Crystals of space group P-4m2: density, lattice parameter a and minimum direct gap

Listed below are 10 crystals of space group P-4m2 together with their density, lattice parameter a and minimum direct gap. These values were obtained from calculations with WC performed in GPAW. The mean atomic mass given in the table was not a result of the calculations but followed directly from the chemical formula.

```json
[
  {"crystal": "Sc3AgAs2Se2", "density (g/cm³)": 4.227, "a (Å)": 4.3082, "mean atomic mass (u)": 68.8, "minimum direct gap (eV)": 1.3},
  {"crystal": "Al3GaSb2As2", "density (g/cm³)": 4.382, "a (Å)": 4.1894, "mean atomic mass (u)": 68.0, "minimum direct gap (eV)": 0.8},
  {"crystal": "KInSe2", "density (g/cm³)": 3.788, "a (Å)": 4.1894, "mean atomic mass (u)": 78.0, "minimum direct gap (eV)": 1.0},
  {"crystal": "Al2SbAs", "density (g/cm³)": 4.018, "a (Å)": 4.1861, "mean atomic mass (u)": 62.7, "minimum direct gap (eV)": 0.6},
  {"crystal": "ZnBeTe2", "density (g/cm³)": 5.508, "a (Å)": 4.1152, "mean atomic mass (u)": 82.4, "minimum direct gap (eV)": 2.0},
  {"crystal": "Al3AgAs2Se2", "density (g/cm³)": 4.369, "a (Å)": 3.9964, "mean atomic mass (u)": 62.1, "minimum direct gap (eV)": 1.0},
  {"crystal": "Al3GaAs2P2", "density (g/cm³)": 3.466, "a (Å)": 3.9473, "mean atomic mass (u)": 45.3, "minimum direct gap (eV)": 1.4},
  {"crystal": "Si7Sn", "density (g/cm³)": 3.028, "a (Å)": 3.9324, "mean atomic mass (u)": 39.4, "minimum direct gap (eV)": 0.3},
  {"crystal": "Zn2SeS", "density (g/cm³)": 4.843, "a (Å)": 3.8854, "mean atomic mass (u)": 60.4, "minimum direct gap (eV)": 1.5},
  {"crystal": "AlB3P4", "density (g/cm³)": 2.812, "a (Å)": 3.3261, "mean atomic mass (u)": 22.9, "minimum direct gap (eV)": 0.5}
]
```

The minimum direct gap ranged from 0.3 eV for Si7Sn to 2.0 eV for ZnBeTe2. Crystals with a larger minimum direct gap generally also had a higher density. An exception to this tendency was Al3GaAs2P2: its minimum direct gap was larger than that of Al3GaSb2As2 (1.4 eV against 0.8 eV), yet its density was lower (3.466 g/cm³ against 4.382 g/cm³).